Using AM05 as implemented in VASP, we computed the mean nearest-neighbour distance, density and minimum direct gap of 11 crystals of space group P-43m, and the table shows them side by side. The mean atomic mass is not a calculated result. It follows directly from the chemical formula.

| crystal | mean nearest-neighbour distance (Å) | density (g/cm³) | mean atomic mass (u) | minimum direct gap (eV) |
|---|---|---|---|---|
| Y3GaN4 | 2.113 | 5.06 | 49.06 | 0.415 |
| Al4SbP3 | 2.426 | 2.97 | 40.33 | 0.486 |
| Ti4PdPt3Ge4 | 2.550 | 9.47 | 97.80 | 0.860 |
| Zr4PdPt3Ge4 | 2.643 | 9.78 | 112.26 | 1.008 |
| Zn3CdTe4 | 2.668 | 5.71 | 102.37 | 1.041 |
| Mg3ZnTe4 | 2.713 | 4.16 | 81.09 | 1.889 |
| Sc3GaN4 | 2.032 | 3.99 | 32.58 | 1.987 |
| Be4S3O | 1.876 | 2.54 | 18.53 | 2.398 |
| ScGa3N4 | 1.975 | 5.34 | 38.77 | 2.597 |
| GaAl3N4 | 1.902 | 4.01 | 25.84 | 3.335 |
| ScB3N4 | 1.688 | 3.58 | 16.68 | 3.482 |

Of all the crystals listed, Mg3ZnTe4 has the largest mean nearest-neighbour distance (2.713 Å) and ScB3N4 the smallest mean nearest-neighbour distance (1.688 Å). Sorting the table by mean nearest-neighbour distance reveals a broad trend: crystals with a larger mean nearest-neighbour distance mostly have a higher mean atomic mass too. One pair that goes against it is Mg3ZnTe4 and Zr4PdPt3Ge4. Although Mg3ZnTe4 has the larger mean nearest-neighbour distance, 2.713 Å compared with 2.643 Å, its mean atomic mass of 81.09 u is lower than the 112.26 u of Zr4PdPt3Ge4.